## Calculated minimum optical phonon frequency and formation energy of crystals that contain oxygen

Below are 10 crystals that contain oxygen. For each, the minimum optical phonon frequency and formation energy were calculated. The calculations used PBEsol+D3 in SIESTA 5.4.2.

<table>
<tr><th>crystal</th><th>min. optical phonon at Γ (cm⁻¹)</th><th>formation energy (eV/atom)</th></tr>
<tr><td>KIO4 (I4_1/a)</td><td>70.60</td><td>−0.71</td></tr>
<tr><td>MgZnO2 (R-3m)</td><td>125.84</td><td>−2.26</td></tr>
<tr><td>MgSn3O4 (I4mm)</td><td>80.19</td><td>−1.62</td></tr>
<tr><td>KNO2 (Imm2)</td><td>99.46</td><td>−1.20</td></tr>
<tr><td>NaIO4 (I4_1/a)</td><td>97.19</td><td>−0.65</td></tr>
<tr><td>BaSrO4 (Cmmm)</td><td>−122.38</td><td>−2.16</td></tr>
<tr><td>LiIO4 (I4_1/a)</td><td>55.36</td><td>−0.63</td></tr>
<tr><td>NaNO2 (Imm2)</td><td>133.94</td><td>−1.13</td></tr>
<tr><td>MgSn3O4 (Amm2)</td><td>76.39</td><td>−1.62</td></tr>
<tr><td>ZnIn2SnO6 (R3)</td><td>122.49</td><td>−1.70</td></tr>
</table>

Sorting by the minimum optical phonon frequency does not sort the formation energy in any clear way. The mean formation energy is −0.66 eV/atom for the 3 crystals that contain iodine. It is −1.67 eV/atom for the remaining ones. In the table, negative phonon frequencies stand for imaginary ones. An imaginary frequency means the structure is not stable in this form.